Listed here are 9 crystals of space group R-3m that contain silicon together with their band gaps. The values were computed with r2SCAN in GPAW. Structural relaxation had been carried out earlier with PBEsol, not with the method of these calculations. Unlike the other columns, the mean atomic mass was not calculated but derived from the formula.

<table>
<tr><th>crystal</th><th>band gap (eV)</th><th>mean atomic mass (u)</th></tr>
<tr><td>CoCuSi4</td><td>0.0</td><td>39</td></tr>
<tr><td>ZnSiN2</td><td>2.9</td><td>30</td></tr>
<tr><td>ZrSi3Ge2N8</td><td>1.3</td><td>31</td></tr>
<tr><td>Zr3Si3N8</td><td>1.4</td><td>34</td></tr>
<tr><td>Fe6Si</td><td>0.0</td><td>52</td></tr>
<tr><td>Zr2Si3GeN8</td><td>2.6</td><td>32</td></tr>
<tr><td>SiGe</td><td>0.6</td><td>50</td></tr>
<tr><td>SiSn</td><td>0.0</td><td>73</td></tr>
<tr><td>TiNbSi2</td><td>0.0</td><td>49</td></tr>
</table>

As a tendency, the crystals whose band gap is larger show a lower mean atomic mass. Against the tendency, SiGe shows a larger band gap than CoCuSi4 (0.6 eV against 0.0 eV) together with a higher mean atomic mass (50 u against 39 u). Of the crystals listed, 4 contain nitrogen. Their mean band gap is 2.0 eV, while that of the others is 0.1 eV.